## Results for crystals that contain sodium: band gaps

Below are calculated band gaps for 15 crystals that contain sodium. The values come from PBE+rVV10L calculations run in VASP. The structures used here come from an earlier relaxation with PBE. No calculation is involved in the mean atomic mass. It is fixed by the formula.

```
crystal             band gap (eV)  mean atomic mass (u)
NaCl (rock salt)            4.921                    29
NaLaHf2O6 (I-42m)           3.925                    61
NaLaO2 (I4_1/amd)           3.006                    48
Na2PbO2 (C2/c)              1.798                    57
NaH2N (Fddd)                1.750                    10
NaBiSe2 (Fd-3m)             1.354                    97
Na4Bi3SbSe8 (R-3m)          1.081                    92
Na2BiSbSe4 (Imma)           0.961                    87
NaSbSe2 (Fd-3m)             0.932                    76
Na4BiSb3Se8 (R-3m)          0.922                    81
Na7W (Pm-3)                 0.000                    43
Na6TeC (P-6m2)              0.000                    35
NaGaInCuO4 (P3m1)           0.000                    42
NaW7 (P-4m2)                0.000                   164
NaLiSn4As4 (P2/m)           0.000                    80
```

Band gap and mean atomic mass show no consistent trend with respect to each other here.